**Results for rhodium-doped crystals: distance to the site's neighbours, change in volume per atom and gap between filled and empty levels**

The table below gives the distance to the site's neighbours, change in volume per atom and gap between filled and empty levels of 6 rhodium-doped crystals. All values were calculated with r2SCAN+D3(BJ)-ATM in the unnamed code.

```
crystal  crystal structure                      defect  mean distance to neighbours (Å)  change in volume (%)  gap between filled and empty levels (eV)
SrTiO3              I4/mcm  Rh-doped, cell of 40 atoms                           2.7376                  −1.1                                      1.18
InCuSe2              I-42d  Rh-doped, cell of 32 atoms                           2.4633                   0.9                                      0.00
HfS2             CdI2 type  Rh-doped, cell of 27 atoms                           2.4404                  −3.6                                      0.00
ZnS               wurtzite  Rh-doped, cell of 36 atoms                           2.3737                   0.4                                      1.08
CuInS2               I-42d  Rh-doped, cell of 32 atoms                           2.3064                  −2.3                                      0.00
MgO              rock salt  Rh-doped, cell of 54 atoms                           2.1800                   0.8                                      1.05
```

The gap between filled and empty levels does not follow the distance to the site's neighbours in any clear way here.